The bulk modulus and density of crystals of four elements

For 8 crystals of four elements, the table gives the bulk modulus and density as calculated with MACE-MPA-0. The calculations were run in MACE. The mean atomic mass is taken from the formula of each crystal and does not come from the calculations.

```
crystal              bulk modulus (GPa)  mean atomic mass (u)  density (g/cm³)
LiZn3SbO6 (R-3c)                    130                    38             5.25
Ni3PdSi2Ge2 (Pm)                    140                    60             7.43
WMoSi2C4 (P3m1)                     176                    48             6.89
HfTa2NbN4 (P-6m2)                   332                    86            13.06
Hf4Ni4SiGe3 (P-43m)                 153                   100             9.99
GaTlTeSe (C2)                        14                   120             6.22
ZrFe6Si5Ge (P-6m2)                  164                    49             6.51
Mg2ZnCdS4 (Cm)                       57                    44             3.18
```

Of the crystals in the table, HfTa2NbN4 has the highest bulk modulus, at 332 GPa, and GaTlTeSe has the lowest, at 14 GPa. The density mostly follows the bulk modulus, so that a higher bulk modulus tends to come with a higher density. Hf4Ni4SiGe3 and WMoSi2C4 are one counterexample. The bulk modulus of WMoSi2C4 (176 GPa) is higher than that of Hf4Ni4SiGe3 (153 GPa), but the density of WMoSi2C4 (6.89 g/cm³) is lower than that of Hf4Ni4SiGe3 (9.99 g/cm³). Not every crystal considered here is necessarily one that can be made, and calculations like these do not settle the question. Some exist only on paper.